### Calculated substitution energy, distance to the site's neighbours and change in volume per atom of tellurium-doped crystals

We calculated the substitution energy, distance to the site's neighbours and change in volume per atom of 8 tellurium-doped crystals with PET-OMat-S+D3(BJ) in UPET. The table collects the results.

| crystal | crystal structure | defect | substitution energy (eV) | mean distance to neighbours (Å) | change in volume (%) |
|---|---|---|---|---|---|
| Se | P3_221 | Te-doped, cell of 27 atoms | 0.01 | 2.62 | 0.96 |
| PtSnSe2S2 | P3m1 | Te-doped, cell of 24 atoms | 0.16 | 2.66 | 2.41 |
| BiSe | P-3m1 | Te-doped, cell of 36 atoms | 0.29 | 3.05 | 0.90 |
| Al3SbAs2 | P3m1 | Te-doped, cell of 24 atoms | 0.59 | 2.71 | 2.22 |
| Al5In2As4P3 | R3m | Te-doped, cell of 42 atoms | 0.72 | 2.71 | 1.65 |
| ZrS2 | CdI2 type | Te-doped, cell of 27 atoms | 1.33 | 2.87 | 2.29 |
| MgBr2 | CdI2 type | Te-doped, −0.5% biaxial strain in the (0001) plane, cell of 27 atoms | 3.18 | 2.84 | 2.15 |
| CsK3Br4 | Im-3m | Te-doped, cell of 32 atoms | 3.19 | 3.58 | 1.70 |

In the table, the highest substitution energy belongs to Te-doped CsK3Br4 (3.19 eV) and the lowest substitution energy to Te-doped Se (0.01 eV). The crystals with a higher substitution energy mostly also have a larger distance to the site's neighbours. One exception is Te-doped Al5In2As4P3, whose substitution energy (0.72 eV) is higher than that of Te-doped BiSe (0.29 eV) while its distance to the site's neighbours (2.71 Å) is smaller than that of Te-doped BiSe (3.05 Å). Te-doped MgBr2 and Te-doped CsK3Br4 have nearly the same substitution energy (3.18 eV and 3.19 eV) but clearly different values of distance to the site's neighbours (2.84 Å and 3.58 Å). The defects are neutral, and their energies refer to atoms exchanged with the pure elements.